# Calculated minimum direct gaps of crystals that contain lutetium

Calculations with PBEsol in SIESTA supply the minimum direct gaps of 10 crystals that contain lutetium, and these values make up the table below. The structures on which these results rest had been relaxed with r2SCAN beforehand. The mean atomic mass in the table is not a result of the calculations. It follows directly from the chemical formula.

```
crystal             minimum direct gap (eV)  mean atomic mass (u)
LaLuAl2O6 (P-3m1)                      3.61                    46
SrLuCuS3 (Cmcm)                        1.42                    70
Lu4S5O (C2)                            2.34                    88
LaLuY2O6 (Cm)                          4.10                    59
LuInN2 (I4_1/amd)                      1.02                    79
Lu2MgO4 (I4/mmm)                       3.28                    63
LuTa2InO8 (P2)                         3.61                    65
Lu2MgTiO6 (P4/mmm)                     2.49                    52
LaLu2AlO6 (Pmn2_1)                     3.40                    61
LuTa3O9 (Pnma)                         2.68                    66
```

Of the crystals in the table, LaLuY2O6 has the largest minimum direct gap, at 4.10 eV, and LuInN2 the smallest, at 1.02 eV. The mean atomic mass and the minimum direct gap tend to move in opposite directions: where the mean atomic mass is higher, the minimum direct gap is mostly smaller. One exception is LuTa2InO8. Its mean atomic mass of 65 u exceeds the 52 u of Lu2MgTiO6, while its minimum direct gap, at 3.61 eV, is larger than that of Lu2MgTiO6, at 2.49 eV. For the 3 crystals that contain lanthanum, the mean minimum direct gap amounts to 3.70 eV, compared with 2.41 eV for the remainder of the table.